The table lists the minimum direct gap and mean nearest-neighbour distance of 8 crystals that contain silicon, calculated with r2SCAN in VASP. The mean atomic mass is not a calculated result but follows directly from the chemical formula.

| crystal | mean atomic mass (u) | minimum direct gap (eV) | mean nearest-neighbour distance (Å) |
|---|---|---|---|
| HfSiO4 (Ima2) | 45.1 | 5.103 | 1.7153 |
| TiSiO4 (Pmn2_1) | 23.3 | 2.032 | 1.8216 |
| SiGe3O8 (R-3) | 31.2 | 2.423 | 1.8440 |
| Zr2HfSiO8 (C2/m) | 43.1 | 3.053 | 1.9136 |
| KAgSiF6 (F-43m) | 32.1 | 3.802 | 1.9145 |
| HfSiGe4N8 (R3m) | 43.5 | 2.349 | 1.9289 |
| Si9Ge (I-4) | 32.5 | 1.496 | 2.3588 |
| SiGe5 (P-3m1) | 65.2 | 0.222 | 2.4259 |

In general, the mean nearest-neighbour distance is smaller where the minimum direct gap is larger, although the trend is not strict. KAgSiF6 and TiSiO4 run against this tendency. The minimum direct gap of KAgSiF6 is larger (3.802 eV against 2.032 eV), yet its mean nearest-neighbour distance is larger (1.9145 Å against 1.8216 Å). In terms of mean nearest-neighbour distance, SiGe5 (2.4259 Å) and HfSiO4 (1.7153 Å) mark the two ends of the range.